## Calculated outward shift of the neighbours, maximum shift of a host atom and defect formation energy for point defects in crystals that contain tellurium

Below you'll find outward shift of the neighbours, maximum shift of a host atom and defect formation energy for 9 point defects in crystals that contain tellurium. These are calculated values (rVV10, run in the unnamed plane-wave code).

| crystal | crystal structure | defect | mean outward shift of neighbours (Å) | max. shift of a host atom (Å) | defect formation energy (eV) |
|---|---|---|---|---|---|
| MoTeS | P3m1 | S vacancy (site 3 of 4), cell of 35 atoms | 0.350 | 1.40 | 3.16 |
| WMo3Te8 | Pmm2 | Te vacancy (site 3 of 4), cell of 23 atoms | -0.087 | 0.10 | 2.72 |
| Mo2Te3Se | P3m1 | Te vacancy (site 1 of 3), cell of 23 atoms | -0.098 | 0.12 | 2.46 |
| NbMoTe4 | P-6m2 | Te vacancy (next to 3 Nb), cell of 23 atoms | 0.289 | 0.59 | 1.78 |
| GeSb2Te2Se2 | R3m | Te vacancy (next to 3 Sb), cell of 27 atoms | -0.180 | 0.39 | 1.46 |
| VMoTe3S | P3m1 | Te vacancy (site 1 of 3), cell of 23 atoms | 0.420 | 1.21 | 1.16 |
| GeSb4Te7 | P-3m1 | Te-on-Sb antisite (site 2 of 2), cell of 36 atoms | 0.032 | 0.06 | 0.98 |
| GeBi2Sb2Te7 | P3m1 | Ge-on-Bi antisite (site 1 of 2), cell of 36 atoms | -0.096 | 0.15 | 0.56 |
| WSnTeSeS2 | P3m1 | Te-on-Se antisite, cell of 24 atoms | 0.207 | 0.58 | 0.48 |

Of all the crystals listed, the S vacancy in MoTeS has the largest maximum shift of a host atom and the Te-on-Sb antisite in GeSb4Te7 the smallest maximum shift of a host atom: 1.40 Å and 0.06 Å, respectively. Broadly, the crystals with a larger outward shift of the neighbours are the ones with a larger maximum shift of a host atom, though there are exceptions. A case that breaks the pattern is the Te-on-Sb antisite in GeSb4Te7. Its outward shift of the neighbours is larger than that of the Te vacancy in GeSb2Te2Se2 (0.032 Å vs. -0.180 Å), and still its maximum shift of a host atom is smaller, 0.06 Å against 0.39 Å for the Te vacancy in GeSb2Te2Se2. Taking the 3 crystals that contain sulfur as one group, their mean maximum shift of a host atom is 1.06 Å, while the other crystals average 0.23 Å. The defects are neutral, and their energies refer to atoms exchanged with the pure elements.